**Calculated surface energy and work function for films that contain indium**

This table covers 7 films that contain indium. The columns give surface energy and work function, calculated with PBE using GPAW.

\begin{tabular}{lrrrr}
\hline
crystal & crystal structure & film & surface energy (J/m²) & work function (eV) \\
\hline
ZrInCuBi(100) & P4/nmm & 8.4 Å & 0.46 & 3.918 \\
AlInSbAs(11-20) & R3m & 5.9 Å & 0.40 & 4.203 \\
InSb(010) & Pmmn & 15.0 Å & 0.32 & 4.233 \\
Hf4InAg(100) & C2/m & 11.6 Å & 2.62 & 3.920 \\
InSe(110) & rock salt & 4.2 Å & 0.24 & 4.948 \\
SrIn2Pt(001) & Cmcm & 12.0 Å & 0.81 & 3.856 \\
SrIn2As2(11-20) & P6\_3/mmc & 6.5 Å & 0.67 & 3.962 \\
\hline
\end{tabular}

InSe(110) has the largest work function in the table, at 4.948 eV. SrIn2Pt(001) has the smallest, at 3.856 eV. Where the surface energy is higher, the work function is usually smaller. The tendency does not hold for Hf4InAg(100) and ZrInCuBi(100). Hf4InAg(100) has a higher surface energy (2.62 J/m² vs. 0.46 J/m²). Its work function is nonetheless larger (3.920 eV vs. 3.918 eV).